A table of crystals of space group I-42d with their elastic constant C12, Young's modulus, Poisson's ratio and birefringence

In this exercise we look at 7 crystals of space group I-42d. For each one, the elastic constant C12, Young's modulus, Poisson's ratio and birefringence were calculated with PBEsol, using VASP.

| crystal | C12 (GPa) | Young's modulus (GPa) | Poisson's ratio | birefringence, extraordinary less ordinary index |
|---|---|---|---|---|
| B2PN | 117 | 516.2 | 0.1464 | -0.0071 |
| NaBO2 | 70 | 232.0 | 0.2468 | -0.0051 |
| AgPN2 | 130 | 221.3 | 0.3154 | -0.0652 |
| MgGeN2 | 102 | 203.9 | 0.2838 | 0.0909 |
| MgTiN2 | 113 | 156.3 | 0.3241 | 0.1811 |
| TiZnN2 | 140 | 156.1 | 0.3479 | 0.0985 |
| ScInN2 | 123 | 119.2 | 0.3592 | 0.0119 |

Comparing the columns, crystals with a higher Poisson's ratio mostly have a lower Young's modulus. Compare AgPN2 and MgGeN2. AgPN2 has the higher Poisson's ratio, 0.3154 against 0.2838. But its Young's modulus, 221.3 GPa, is higher than the 203.9 GPa of MgGeN2. The Poisson's ratio ranges from 0.1464 for B2PN up to 0.3592 for ScInN2.